## Calculated Poisson's ratio, lattice parameter a and bulk modulus across crystals of the Cu3Au type that contain iridium

For 7 crystals of the Cu3Au type that contain iridium, we calculated Poisson's ratio, lattice parameter a and bulk modulus with r2SCAN as implemented in VASP, and the results are collected below. The mean atomic mass in the table is not a calculated result: it follows directly from the chemical formula.

| crystal | mean atomic mass (u) | Poisson's ratio | a (Å) | bulk modulus (GPa) |
|---|---|---|---|---|
| Pd3Ir | 127.87 | 0.33 | 3.89 | 232.02 |
| ScIr3 | 155.40 | 0.30 | 3.93 | 265.27 |
| HfIr3 | 188.79 | 0.27 | 3.94 | 304.48 |
| ZrIr3 | 166.97 | 0.26 | 3.96 | 290.89 |
| CoIr3 | 158.90 | 0.25 | 3.77 | 351.45 |
| TaIr3 | 189.40 | 0.24 | 3.90 | 351.71 |
| NbIr3 | 167.39 | 0.24 | 3.90 | 340.45 |

As a rule, crystals with a higher Poisson's ratio here have a lower bulk modulus, though not every pair follows it. Look at HfIr3 and ZrIr3 to see that the rule is not strict: HfIr3 has a higher Poisson's ratio (0.27 against 0.26), but a higher bulk modulus (304.48 GPa against 290.89 GPa).